**Crystals that contain calcium: computed density and volume per atom**

Using VASP 6.6.1 at the RPBE level, we obtain the density and volume per atom of 12 crystals that contain calcium, listed in the table. We take the mean atomic mass directly from the formula, not from the calculations.

```
crystal	structure	density (g/cm³)	volume per atom (Å³)	mean atomic mass (u)
CaB4	I4/mmm	2.4	11.4	17
CaBeBC	P3m1	2.4	12.6	18
CaO	R-3m	3.2	14.7	28
CaO	rock salt	3.2	14.7	28
CaF2	fluorite	2.9	14.7	26
CaF2	P4/mmm	2.9	14.9	26
CaPd2Ge2	I4/mmm	6.6	19.9	80
CsCaF3	cubic perovskite	3.7	20.6	46
CaS	rock salt	2.5	24.3	36
CaSe	rock salt	3.6	27.6	60
CaCl2	rutile	2.0	31.0	37
Ca3AsP	Pm-3m	2.4	31.4	45
```

Ca3AsP gives the largest volume per atom, 31.4 Å³. At the other end, CaB4 gives 11.4 Å³. The table shows a tendency for the mean atomic mass to increase with the volume per atom.

A case that does not fit is the comparison of CaCl2 (volume per atom 31.0 Å³, mean atomic mass 37 u) with CaPd2Ge2 (volume per atom 19.9 Å³, mean atomic mass 80 u), where the larger volume per atom is accompanied by a lower mean atomic mass. A further exception appears for CaF2 (P4/mmm) and CaO (R-3m). Although CaF2 (P4/mmm) has the larger volume per atom, with 14.9 Å³ against 14.7 Å³ for CaO (R-3m), the calculation gives CaF2 (P4/mmm) a mean atomic mass of 26 u, which is lower than the 28 u of CaO (R-3m). The volume per atom rises steadily through the series CaO (rock salt) 14.7 Å³, CaS 24.3 Å³, CaSe 27.6 Å³, in which one element descends its group.